Work function, surface energy and mean nearest-neighbour distance computed for films that contain antimony

The unnamed code was used to calculate the work function, surface energy and mean nearest-neighbour distance of 11 films that contain antimony with r2SCAN+rVV10, and the results were entered in the table.

| crystal | crystal structure | film | work function (eV) | surface energy (J/m²) | mean nearest-neighbour distance (Å) |
|---|---|---|---|---|---|
| NiSb2(010) | Pnnm | 6.3 Å | 4.5 | 1.143 | 2.49 |
| SbO2(001) | C2/c | 9.2 Å | 5.3 | 1.587 | 1.96 |
| YPtSb(110) | half-Heusler | 9.2 Å | 3.6 | 1.430 | 2.75 |
| BaSrCa2Sb2O(100) | I4mm | 7.2 Å | 3.2 | 1.100 | 2.76 |
| In2AuSb3(010) | Imm2 | 14.0 Å | 4.8 | 0.541 | 2.72 |
| Rb2SbCl6(111) | Fm-3m | 5.8 Å | 5.2 | 0.153 | 2.71 |
| ThSb(001) | rock salt | 15.7 Å | 3.5 | 0.818 | 3.13 |
| InCu2Sb(11-20) | P-6m2 | 8.4 Å | 4.6 | 1.105 | 2.56 |
| Sr2Ca2BiSbO(100) | I4mm | 7.1 Å | 3.4 | 1.120 | 2.73 |
| Ca3Ag3SbAs2(10-10) | P-62m | 12.5 Å | 2.3 | 1.129 | 2.79 |
| Cu3SbTe4(100) | I-42m | 15.1 Å | 5.1 | 0.627 | 2.55 |

The table showed a tendency for crystals of larger work function to have a smaller mean nearest-neighbour distance. Compared with NiSb2(010), Rb2SbCl6(111) had a larger work function, 5.2 eV against 4.5 eV, but a larger mean nearest-neighbour distance, 2.71 Å against 2.49 Å, contrary to the tendency. Divided into the 3 crystals that contain calcium and the remaining ones, the table gave mean values of work function of 3.0 eV and 4.6 eV. The work function ranged from 2.3 eV for Ca3Ag3SbAs2(10-10) to 5.3 eV for SbO2(001).